For 16 films that contain zinc, the electron affinity and band gap were calculated with PBE+D3(BJ) in CP2K, and the table gathers the results. The structures themselves come from an earlier relaxation with PBE.

| crystal | crystal structure | film | electron affinity (eV) | band gap (eV) |
|---|---|---|---|---|
| Ba3Zn2As4(010) | C2/m | 4.5 Å | 2.284 | 0.4 |
| Mg3ZnO4(010) | C2/m | 4.5 Å | 3.742 | 0.5 |
| ZnSnN2(100) | Pca2_1 | 5.9 Å | 4.651 | 0.5 |
| Li5Zn7Ag2P7(110) | – | 14 Å, Ag at the surface | 4.039 | 0.6 |
| Li5Zn7In2P7(110) | – | 14 Å, In at the surface | 3.045 | 0.8 |
| ZnGeN2(100) | Pna2_1 | 11.0 Å | 4.484 | 1.0 |
| ZnHgSe2(11-20) | P3m1 | 8.5 Å | 4.465 | 1.2 |
| ZnSnO3(0001) | R-3 | 19.1 Å | 5.516 | 1.5 |
| MgZn5O6(10-10) | P31m | 9.9 Å | 4.790 | 1.5 |
| Zn5TeSe2S2(100) | I-4m2 | 4.0 Å | 3.431 | 1.8 |
| ZnCd2S3(11-20) | P3m1 | 8.1 Å | 4.185 | 1.9 |
| ZnHgS2(11-20) | R3m | 4.0 Å | 4.107 | 1.9 |
| MgZn2O3(11-20) | P3m1 | 4.9 Å | 3.816 | 1.9 |
| ZnCdSe2(11-20) | P3m1 | 6.3 Å | 3.982 | 1.9 |
| Mg3Zn2O5(010) | Immm | 4.3 Å | 2.949 | 2.3 |
| Mg2ZnO3(100) | C2/m | 19.2 Å | 2.868 | 2.4 |

Set against each other, the band gaps and electron affinities of these crystals scatter without a clear pattern. No other crystal in the table reaches the band gap of Mg2ZnO3(100), 2.4 eV, and none falls below that of Ba3Zn2As4(010), 0.4 eV.